Crystals that contain oxygen: calculated band gap and effective electron mass

The following table gives band gap and effective electron mass for 7 crystals that contain oxygen. The values were obtained with PBEsol+D3, as implemented in GPAW. The crystal structures were relaxed beforehand with PBEsol. Only the chemical formula is needed for the mean atomic mass, so it is not a result of the calculations.

| crystal | band gap (eV) | electron mass (mₑ) | mean atomic mass (u) |
|---|---|---|---|
| KCuH2O2 (C2) | 2.319 | 0.881 | 23 |
| TeH2O3 (P1) | 3.318 | 0.840 | 30 |
| RbCuH2O2 (C2) | 2.277 | 0.777 | 31 |
| Cs2PbO3 (Cmc2_1) | 1.616 | 0.450 | 87 |
| Na2ZnGeO4 (C222_1) | 2.625 | 0.359 | 31 |
| Mg4TeO7 (F-43m) | 0.732 | 0.289 | 28 |
| RbLaSn2O6 (P4/mmm) | 1.340 | 0.201 | 56 |

Among these crystals, the band gap is largest for TeH2O3, at 3.318 eV, and smallest for Mg4TeO7, at 0.732 eV. In general, the band gap is larger where the effective electron mass is larger.

RbCuH2O2 and Na2ZnGeO4 run against this tendency. The effective electron mass is 0.777 mₑ for RbCuH2O2 and 0.359 mₑ for Na2ZnGeO4, but the band gap of RbCuH2O2, 2.277 eV, is smaller than that of Na2ZnGeO4, 2.625 eV. A mean band gap of 2.638 eV is found for the 3 crystals that contain hydrogen, against 1.578 eV for the remaining ones.